Computed minimum optical phonon frequency, elastic constant C11 and mean nearest-neighbour distance for crystals that contain nitrogen

This table covers 10 crystals that contain nitrogen. For each crystal it gives the minimum optical phonon frequency, elastic constant C11 and mean nearest-neighbour distance. The values come from calculations with PET-MAD-S 1.6 in UPET 0.3.1.

```
crystal    structure  min. optical phonon at Γ (cm⁻¹)  C11 (GPa)  mean nearest-neighbour distance (Å)
TiAlN2           R3m                              213      353.9                                 1.92
HfNb5N6          R32                              163      473.9                                 2.21
TaW2N3           R32                              145      509.5                                 2.19
Si5PbN8          I-4                              124      348.8                                 1.76
TiTaNb2N4        R3m                               98      360.5                                 2.15
ScAl2B3N6       P31m                               96      183.9                                 1.66
AlBSbN           R3m                               50      114.5                                 1.99
Cd2NF          P-3m1                             -126      170.9                                 2.38
CsW2N6         Fd-3m                             -313      110.2                                 2.16
Sc2BN3        I4/mmm                             -446      224.5                                 1.65
```

The highest minimum optical phonon frequency in the table belongs to TiAlN2, at 213 cm⁻¹. The lowest belongs to Sc2BN3, at -446 cm⁻¹. Crystals with a higher elastic constant C11 mostly have a higher minimum optical phonon frequency as well. An exception is Sc2BN3. Its elastic constant C11 of 224.5 GPa is higher than the 114.5 GPa of AlBSbN. Its minimum optical phonon frequency of -446 cm⁻¹ is lower than the 50 cm⁻¹ of AlBSbN. Check the phonon table for negative frequencies. Each one stands for an imaginary frequency. Their presence means that this form of the structure is not stable. Calculations of this kind do not show whether all of these crystals can be made. Some of them exist only on paper.